## Calculated minimum optical phonon frequency, elastic constant C12 and Young's modulus of crystals of space group P-6m2

The table lists the minimum optical phonon frequency, elastic constant C12 and Young's modulus of 6 crystals of space group P-6m2, calculated with LDA in the unnamed code.

```
crystal    min. optical phonon at Γ (cm⁻¹)  C12 (GPa)  Young's modulus (GPa)
WMo2C3                              171.86      240.1                 674.96
HfWN2                               134.08      203.7                 537.54
AlGaIn2O6                            89.40      166.8                 231.68
Al3Cd                                58.48       64.5                  66.47
B2PN                               -211.53      243.5                 123.05
Sc2CdSnO6                          -221.32      199.5                  88.81
```

The table shows a broad positive relation between Young's modulus and minimum optical phonon frequency: a higher Young's modulus usually accompanies a higher minimum optical phonon frequency. Counter to this, B2PN combines a higher Young's modulus than Al3Cd (123.05 GPa against 66.47 GPa) with a lower minimum optical phonon frequency (-211.53 cm⁻¹ against 58.48 cm⁻¹). The minimum optical phonon frequency ranges from -221.32 cm⁻¹ for Sc2CdSnO6 to 171.86 cm⁻¹ for WMo2C3.

Phonon frequencies below zero in the table represent imaginary modes. Any such mode shows that the structure in this form is not stable.